This section collects transverse speed of sound, minimum direct gap and formation energy for 7 crystals of two elements. The values are results of PBEsol calculations carried out with GPAW. The mean atomic mass listed in the table is not a calculated result. It follows directly from the chemical formula.

```
crystal	transverse speed of sound (km/s)	minimum direct gap (eV)	mean atomic mass (u)	formation energy (eV/atom)
LiH (rock salt)	7.34	2.73	4.0	-0.440
Mg3P2 (P-3m1)	3.61	1.76	27.0	-0.654
GeC (zinc blende)	5.06	3.37	42.3	0.375
Y2O3 (P-3m1)	3.05	4.56	45.2	-3.633
GeSe (R3m)	2.49	0.28	75.8	-0.259
RuAs2 (Pnnm)	3.70	0.80	83.6	-0.416
HgTe (P3_121)	1.30	0.52	164.1	-0.084
```

The highest transverse speed of sound in the table belongs to LiH, at 7.34 km/s, and the lowest to HgTe, at 1.30 km/s. There is a general tendency for the mean atomic mass to be lower in crystals whose transverse speed of sound is higher. Not every pair follows the rule. For RuAs2 the transverse speed of sound is 3.70 km/s and for Y2O3 it is 3.05 km/s, yet the mean atomic mass of RuAs2 (83.6 u) is higher than that of Y2O3 (45.2 u).